For 7 films that contain oxygen, we calculated the ionisation energy and minimum direct gap with optB88-vdW, using CP2K. The results are collected in the table below. The crystal structures had been relaxed with PBEsol before these calculations.

```
crystal,crystal structure,film,ionisation energy (eV),minimum direct gap (eV)
Rh2O3(0001),R-3c,9.2 Å,5.29,0.5
TaAlO4(001),–,"10 Å, O at the surface",7.07,3.1
AlInO3(10-10),P6_3/mmc,5.6 Å,6.35,1.5
NbGaO4(001),C2/m,6.3 Å,7.22,3.8
HfTeO(11-20),P3m1,5.3 Å,5.38,1.3
Li2SnO3(100),Cmc2_1,15.1 Å,6.45,2.5
MgZn3O4(010),Cm,8.1 Å,6.16,1.7
```

As a rule, though not without exceptions, the crystals with the higher ionisation energies also show the larger minimum direct gaps. AlInO3(10-10) runs against this trend. Its ionisation energy is higher than that of MgZn3O4(010) (6.35 eV against 6.16 eV), yet its minimum direct gap is smaller (1.5 eV against 1.7 eV). The minimum direct gap ranges from 0.5 eV for Rh2O3(0001) to 3.8 eV for NbGaO4(001).